### Calculated Poisson's ratio, Debye temperature and volume per atom of crystals that contain cobalt

The data set covers 11 crystals that contain cobalt. For each of them the table gives the Poisson's ratio, Debye temperature and volume per atom, calculated with SevenNet-0 in SevenNet 0.13.0.

| crystal | structure | Poisson's ratio | elastic Debye temperature (K) | volume per atom (Å³) |
|---|---|---|---|---|
| Ti2CoRuSb2 | R3m | 0.39 | 246.9 | 18.4 |
| CoCu5S8 | R-3m | 0.41 | 282.2 | 16.4 |
| TaCo2Rh | P4/mmm | 0.39 | 293.9 | 13.1 |
| CoSi2 | fluorite | 0.46 | 231.6 | 12.9 |
| Al6Co2NiRu3 | P-3m1 | 0.38 | 393.9 | 12.7 |
| NbCo4W | F-43m | 0.38 | 338.3 | 12.5 |
| CoNiP2 | P-3m1 | 0.42 | 362.3 | 12.0 |
| Fe2CoNi4Pd | Pmmm | 0.37 | 338.1 | 11.7 |
| Co5Ir | C2/m | 0.37 | 340.1 | 11.5 |
| Fe3Co2Ni7 | P-4m2 | 0.36 | 361.6 | 11.1 |
| Na3TiCo2O6 | C2/m | 0.36 | 377.6 | 10.8 |

On the whole, a larger volume per atom goes with a higher Poisson's ratio in this table. Ti2CoRuSb2 has a larger volume per atom than CoSi2 (18.4 Å³ against 12.9 Å³), yet its Poisson's ratio is lower (0.39 against 0.46). In this table Ti2CoRuSb2 reaches the largest volume per atom, 18.4 Å³, while Na3TiCo2O6 has the smallest volume per atom, 10.8 Å³.